Screening crystals that contain tellurium by band gaps

Here we give the band gaps for 7 crystals that contain tellurium. These are calculated values, obtained with G0W0@LDA in ABINIT 10.8.3. All calculations start from structures previously relaxed with r2SCAN. Mean atomic masses were not computed in this study but derived from the formulas.

<table>
<tr><th>crystal</th><th>structure</th><th>mean atomic mass (u)</th><th>band gap (eV)</th></tr>
<tr><td>K3TeF</td><td>Pm-3m</td><td>53</td><td>3.9</td></tr>
<tr><td>SrTe</td><td>rock salt</td><td>108</td><td>2.9</td></tr>
<tr><td>ZnTe</td><td>zinc blende</td><td>96</td><td>1.9</td></tr>
<tr><td>Ca2MgTe3</td><td>P-3m1</td><td>81</td><td>2.8</td></tr>
<tr><td>BaTe</td><td>rock salt</td><td>132</td><td>2.5</td></tr>
<tr><td>ZrTeO</td><td>half-Heusler</td><td>78</td><td>0.9</td></tr>
<tr><td>Rb2Te</td><td>antifluorite</td><td>100</td><td>3.2</td></tr>
</table>

Knowing the mean atomic mass of a crystal in this set tells us little about its band gap. The largest band gap in the table, 3.9 eV, is found for K3TeF. At the other end, ZrTeO has the smallest band gap, 0.9 eV.